## Computed band gaps of crystals of space group I4mm

I ran PBEsol calculations in the unnamed plane-wave code for 8 crystals of space group I4mm, and the table gives their band gaps. The mean atomic mass column is derived from the formulas, not from the calculations.

| crystal | band gap (eV) | mean atomic mass (u) |
|---|---|---|
| AlNi3 | 0.00 | 50.8 |
| ZrAgAu | 0.00 | 132.0 |
| NiSi | 0.00 | 43.4 |
| Sn3Se | 0.00 | 108.8 |
| GaN | 0.21 | 41.9 |
| MgS | 2.73 | 28.2 |
| SrLaAlO4 | 3.01 | 45.4 |
| NaCl | 4.91 | 29.2 |

Crystals with a higher mean atomic mass mostly have a smaller band gap. An exception to this is SrLaAlO4. Its mean atomic mass (45.4 u) is higher than that of GaN (41.9 u), yet its band gap (3.01 eV) is larger than the 0.21 eV of GaN.